### Selected point defects in crystals that contain magnesium and their calculated density of states near the Fermi level and distance to the site's neighbours

This table gives calculated values of the density of states near the Fermi level and distance to the site's neighbours for 8 point defects in crystals that contain magnesium. The calculations used PBEsol and were carried out in VASP.

```
crystal,crystal structure,defect,DOS within 0.4 eV of the Fermi level (states/eV per atom),mean distance to neighbours (Å)
NaMg4Sc,F-43m,"Ta-doped, cell of 24 atoms",0.8,3.4007
LiMg7,P-6m2,"Si-doped, cell of 32 atoms",0.4,3.0951
Mg5In,P-62m,"Si-doped, cell of 36 atoms",0.4,3.0922
MgAg,R-3m,12.5% Zn,0.3,2.9091
MgBi,WC type,"Au-doped, +1% biaxial strain in the (0001) plane, cell of 36 atoms",0.5,2.8103
Mg2WB6,P6/mmm,"Zn-doped, cell of 36 atoms",0.2,2.5083
Mg2ZnSi2GeP6,Cm,16.7% S,0.2,2.3802
MgSi2B2,Pnnm,25% N,0.3,1.6357
```

As a rule, though with some deviations, the crystals whose distance to the site's neighbours is larger are also those whose density of states near the Fermi level is higher. A counterexample is provided by Zn-doped Mg2WB6 and MgSi2B2 with 25% N. With a distance to the site's neighbours of 2.5083 Å, Zn-doped Mg2WB6 exceeds the 1.6357 Å of MgSi2B2 with 25% N in this respect, yet its density of states near the Fermi level is lower: 0.2 states/eV per atom, as opposed to 0.3 states/eV per atom for MgSi2B2 with 25% N.